The table below lists the formation energy and mean nearest-neighbour distance of 10 crystals that contain niobium, which I calculated with PBEsol in VASP.

```
crystal,structure,formation energy (eV/atom),mean nearest-neighbour distance (Å)
NbMo3,P2/m,-0.076,2.73
Nb6SiC2O3,C2,-0.994,2.24
Ta3Nb2N5,Cm,-1.369,2.21
NbNi2Si2,I4/mmm,-0.658,2.34
NbSi3O8,Cmmm,-2.054,1.85
NbNiCu2,F-43m,0.013,2.55
Nb4AsP3,C2,-1.008,2.52
Nb4Sb2O,P-6m2,-0.451,2.39
NbV3O8,Immm,-2.546,1.93
Nb3Al7Pt2,Fmmm,-0.360,2.74
```

I obtain the highest formation energy for NbNiCu2, with 0.013 eV/atom, and the lowest for NbV3O8, with −2.546 eV/atom. There is a general tendency for the mean nearest-neighbour distance to be larger when the formation energy is higher. For NbNi2Si2 and Nb4AsP3, the trend is reversed: NbNi2Si2 has the higher formation energy of the two (−0.658 eV/atom and −1.008 eV/atom), but the mean nearest-neighbour distance of NbNi2Si2 (2.34 Å) is smaller than that of Nb4AsP3 (2.52 Å). I also find the tendency broken for NbNiCu2 and Nb3Al7Pt2. Here NbNiCu2 has a formation energy of 0.013 eV/atom and Nb3Al7Pt2 one of −0.360 eV/atom, so the formation energy of NbNiCu2 is higher, but the mean nearest-neighbour distance of NbNiCu2 is smaller, at 2.55 Å against 2.74 Å. The 4 crystals that contain oxygen have a mean formation energy of −1.511 eV/atom, compared with −0.576 eV/atom for the others.